# Distance to the site's neighbours and change in volume per atom for a set of point defects in crystals that contain gallium

I calculated the distance to the site's neighbours and change in volume per atom of 8 point defects in crystals that contain gallium with SevenNet-l3i5+D3(BJ) in SevenNet 0.13.0, and the results are in the table below.

| crystal | crystal structure | defect | mean distance to neighbours (Å) | change in volume (%) |
|---|---|---|---|---|
| ScGaN2 | P-4m2 | 12.5% O | 2.0997 | 0.6 |
| Sc2Ga2InN5 | R3m | Cd-doped, cell of 40 atoms | 2.3119 | 1.4 |
| Ga4InN5 | I-4 | Se-doped, cell of 30 atoms | 2.3587 | 4.8 |
| Ga3P2N | P3m1 | As-doped, cell of 24 atoms | 2.4431 | 4.3 |
| Ga8Te3Se4S | P3m1 | Zn-doped, cell of 48 atoms | 2.4595 | −0.3 |
| AlGaInAs3 | P3m1 | Cd-doped, cell of 24 atoms | 2.5808 | −0.5 |
| GaCuSe2 | I-42d | 25% Tl | 2.6727 | 4.2 |
| BaGa4Se7 | Pc | I-doped, cell of 24 atoms | 2.7736 | 4.0 |

The change in volume per atom does not follow the distance to the site's neighbours in any obvious pattern here. As-doped Ga3P2N and Zn-doped Ga8Te3Se4S are a useful pair here: almost the same distance to the site's neighbours (2.4431 Å versus 2.4595 Å), but a clearly different change in volume per atom (4.3 % versus −0.3 %).